## Comparing effective electron mass and band gap among crystals that contain oxygen

For 10 crystals that contain oxygen, we collect here the effective electron mass and band gap as calculated with PBE+D3(BJ) using CP2K. The geometries were taken from an earlier relaxation carried out with r2SCAN. The mean atomic mass is not a calculated result but follows directly from the chemical formula.

| crystal | electron mass (mₑ) | band gap (eV) | mean atomic mass (u) |
|---|---|---|---|
| In2Ge2O7 (Fd-3m) | 0.2 | 1.4 | 44.3 |
| MgAlInO4 (Imma) | 0.3 | 2.7 | 32.9 |
| Mg2Ge3O8 (C2/m) | 0.3 | 3.3 | 30.3 |
| Sr2MgPb2O7 (P-42_1m) | 0.4 | 1.6 | 60.5 |
| Sr2MgSn2O7 (P-42_1m) | 0.4 | 2.5 | 45.7 |
| MgSiO3 (P2_1/c) | 0.4 | 4.9 | 20.1 |
| Na2BiSbO6 (R3) | 0.4 | 1.7 | 47.3 |
| SiO2 (P6_222) | 0.5 | 5.7 | 20.0 |
| Na2H3CO4F (P2_1/m) | 0.6 | 5.3 | 13.1 |
| Si3GeSeN4O (P1) | 0.7 | 3.6 | 30.8 |

The largest band gap in the table belongs to SiO2 (5.7 eV), and the smallest to In2Ge2O7 (1.4 eV). Looking down the table, the crystals with a larger band gap mostly show a lower mean atomic mass. Not every crystal follows this pattern. Compare Na2BiSbO6 and In2Ge2O7, whose band gap values are 1.7 eV and 1.4 eV, respectively. Although the band gap of Na2BiSbO6 is larger, its mean atomic mass (47.3 u) is higher than that of In2Ge2O7 (44.3 u).